# Crystals of space group R-3m and their elastic constant C11 and basal-plane thermal expansion coefficient at 300 K

The following table contains calculated values: the elastic constant C11 and basal-plane thermal expansion coefficient at 300 K of 14 crystals of space group R-3m, obtained with PBEsol in Quantum ESPRESSO.

| crystal | C11 (GPa) | basal-plane thermal expansion coefficient at 300 K (×10⁻⁶/K) |
|---|---|---|
| LiHF2 | 70 | 49 |
| Ba2NCl | 71 | 16 |
| Ca2PBr | 79 | 17 |
| KYS2 | 97 | 12 |
| MgCN2 | 147 | 15 |
| KLaO2 | 167 | 9 |
| InAgO2 | 173 | 9 |
| KYO2 | 204 | 10 |
| NaScO2 | 278 | 10 |
| Al4C3 | 331 | 5 |
| Zr2CO | 391 | 7 |
| ScGaN2 | 430 | 9 |
| ZnGeN2 | 446 | 11 |
| ZrTaC2 | 551 | 5 |

The elastic constant C11 ranges from 70 GPa for LiHF2 to 551 GPa for ZrTaC2. In general, a larger basal-plane thermal expansion coefficient at 300 K goes together with a lower elastic constant C11. ZnGeN2 and KLaO2 form an exception: with basal-plane thermal expansion coefficient at 300 K values of 11 ×10⁻⁶/K and 9 ×10⁻⁶/K, the elastic constant C11 of ZnGeN2 (446 GPa) is higher than that of KLaO2 (167 GPa). Averaged over the 4 crystals that contain carbon, the elastic constant C11 is 355 GPa. For the remaining crystals the mean is 202 GPa.